## Computed values for crystals of three elements: density and volume per atom

This table gives calculated values of the density and volume per atom for 12 crystals of three elements. The calculations were carried out with PBE in VASP 6.6.1.

```
crystal       structure  density (g/cm³)  volume per atom (Å³)
RbLaBi           I4/mmm             5.39                  44.5
CaGePb     half-Heusler             5.71                  31.0
Au2SnBi           P-6m2            11.85                  25.3
AlIn5As6           Immm             5.92                  24.5
GePb6C5            P31m             9.02                  21.1
YMnSi            P4/nmm             5.18                  18.4
Lu2Ga8Cu         P4/mmm             7.99                  18.3
TiTa2W3            P2/m            15.86                  16.8
Cu2Ag3Au3         P-4m2            13.12                  16.5
Be4CdAu3             R3            11.36                  13.5
Zr2W3N5            R-3m            12.19                  11.0
HfTa5N6           P-6m2            14.84                  10.9
```

The highest density in the table belongs to TiTa2W3 (15.86 g/cm³), while YMnSi has the lowest (5.18 g/cm³). In general, the density is lower where the volume per atom is larger, with some exceptions. Not every pair follows this rule. With 25.3 Å³ against 18.4 Å³, Au2SnBi has a larger volume per atom than YMnSi, but its density is higher: 11.85 g/cm³ compared with 5.18 g/cm³. Density depends on both atomic mass and volume per atom. For Au2SnBi, the mean atomic mass of 180 u, compared with 57 u for YMnSi, more than offsets its larger volume per atom, so Au2SnBi is the denser crystal.